Below, the density and volume per atom of 8 crystals of space group R-3m are shown. These values were obtained from PBE calculations in SIESTA 5.4.2. No calculation gives the mean atomic mass. It is read from the formula.

| crystal | density (g/cm³) | mean atomic mass (u) | volume per atom (Å³) |
|---|---|---|---|
| Mg2SeS | 3.35 | 39.9 | 19.80 |
| TiWC2 | 10.29 | 63.9 | 10.31 |
| MgZrH6 | 3.60 | 15.2 | 7.02 |
| AlBN2 | 3.92 | 16.5 | 6.97 |
| Zn2SbBr | 5.87 | 83.1 | 23.51 |
| MgTi | 3.11 | 36.1 | 19.26 |
| AlGa | 4.61 | 48.4 | 17.43 |
| Na3Au3Sb2 | 7.29 | 112.9 | 25.72 |

A tendency is seen between volume per atom and mean atomic mass. Where the volume per atom is larger, the mean atomic mass is mostly higher too. Against this tendency, the mean atomic mass of Mg2SeS (39.9 u) is lower than that of TiWC2 (63.9 u), although Mg2SeS has a larger volume per atom (19.80 Å³ against 10.31 Å³). Of all entries, the volume per atom of Na3Au3Sb2 is largest (25.72 Å³). That of AlBN2 is smallest (6.97 Å³).